What follows is a table of 10 crystals that contain nickel together with their volume per atom, Poisson's ratio and transverse speed of sound, each value calculated with PET-OMat-S in UPET. These calculations leave open whether all the crystals can be made, since some of them have so far existed only on paper.

```json
[
  {"crystal": "Co2Ni2SiGe", "structure": "P-6m2", "volume per atom (Å³)": 11.3, "Poisson's ratio": 0.4068, "transverse speed of sound (km/s)": 2.198},
  {"crystal": "Fe2Ni5Pt", "structure": "Pmmm", "volume per atom (Å³)": 11.7, "Poisson's ratio": 0.2712, "transverse speed of sound (km/s)": 2.954},
  {"crystal": "Al2CoNi", "structure": "Pmma", "volume per atom (Å³)": 11.8, "Poisson's ratio": 0.3661, "transverse speed of sound (km/s)": 2.835},
  {"crystal": "NiRhRu2", "structure": "Pmmm", "volume per atom (Å³)": 13.2, "Poisson's ratio": 0.2716, "transverse speed of sound (km/s)": 3.469},
  {"crystal": "CoNiIrSi6", "structure": "Imm2", "volume per atom (Å³)": 13.9, "Poisson's ratio": 0.3827, "transverse speed of sound (km/s)": 2.604},
  {"crystal": "TiNiWMo", "structure": "F-43m", "volume per atom (Å³)": 14.7, "Poisson's ratio": 0.3587, "transverse speed of sound (km/s)": 2.373},
  {"crystal": "NiPd2RuGe2", "structure": "P-4m2", "volume per atom (Å³)": 14.7, "Poisson's ratio": 0.3898, "transverse speed of sound (km/s)": 1.955},
  {"crystal": "Zn2CdNi", "structure": "P4/mmm", "volume per atom (Å³)": 15.3, "Poisson's ratio": 0.3683, "transverse speed of sound (km/s)": 1.673},
  {"crystal": "CoNi2Sn2S2", "structure": "C2/m", "volume per atom (Å³)": 16.3, "Poisson's ratio": 0.2910, "transverse speed of sound (km/s)": 2.350},
  {"crystal": "NiAgAu2Sn2", "structure": "Cmcm", "volume per atom (Å³)": 20.0, "Poisson's ratio": 0.3914, "transverse speed of sound (km/s)": 1.202}
]
```

Of the crystals in the table, Co2Ni2SiGe has the highest Poisson's ratio, at 0.4068, and Fe2Ni5Pt the lowest Poisson's ratio, at 0.2712. As a broad tendency, the crystals with a higher transverse speed of sound are the ones with a lower Poisson's ratio, though not in every case. A counterexample appears with Co2Ni2SiGe and Zn2CdNi: with 2.198 km/s against 1.673 km/s, Co2Ni2SiGe has the higher transverse speed of sound, and still its Poisson's ratio is higher, at 0.4068 compared with 0.3683.